Band gap and lattice parameter a, crystals of space group R-3

Table lists 14 crystals of space group R-3 with band gap and lattice parameter a, calculated with rVV10 in the unnamed code. The mean atomic mass column comes from the formula, not from the calculations.

```
crystal   band gap (eV)  mean atomic mass (u)   a (Å)
NiPt2Se6           0.00                102.52  6.5209
GeSbTe3            0.00                115.44  7.4356
VCl3               0.00                 39.32  6.0144
Cu2GeCl6           0.00                 45.82  6.2662
Cu2SnCl6           0.23                 50.94  6.3956
MnSbS3             0.31                 54.58  6.4384
ZnSiSe3            0.33                 66.08  6.4204
CdAsSe3            0.48                 84.85  6.7358
Ag2ReCl6           0.67                 68.29  6.5628
CdPSe3             0.91                 76.06  6.6361
CrI3               1.08                108.17  6.9380
MgAsSe3            1.09                 67.23  6.5966
TiGeO3             1.35                 33.70  5.0637
AlCl3              5.09                 33.33  5.9794
```

Mean atomic mass and band gap show no consistent trend here.